### Computed values of density and formation energy: crystals that contain gallium

The table lists density and formation energy for 12 crystals that contain gallium, calculated with r2SCAN in VASP.

```
crystal,structure,density (g/cm³),formation energy (eV/atom)
V4GaO8,F-43m,5.10,-2.414
GaIn5Sb6,C2/m,6.91,-0.029
Ga2SbP,P-4m2,4.99,-0.304
GaSi,wurtzite,3.83,0.315
Ga2GeTe4,I-4m2,6.24,-0.062
Al3GaIn2As6,Cm,4.67,-0.504
LaGaPt,P-62m,10.31,-1.123
GaAlN2,Pm,4.75,-1.180
LaGaBi2Br3,P4/mmm,6.00,-0.753
AlGaIn2As4,R3m,5.08,-0.438
AlGa6As4N3,R3m,5.31,-0.247
Ga2In3As5,R3m,5.44,-0.387
```

No clear relation between formation energy and density is seen in this table. The highest formation energy in the table belongs to GaSi (0.315 eV/atom), the lowest formation energy to V4GaO8 (−2.414 eV/atom).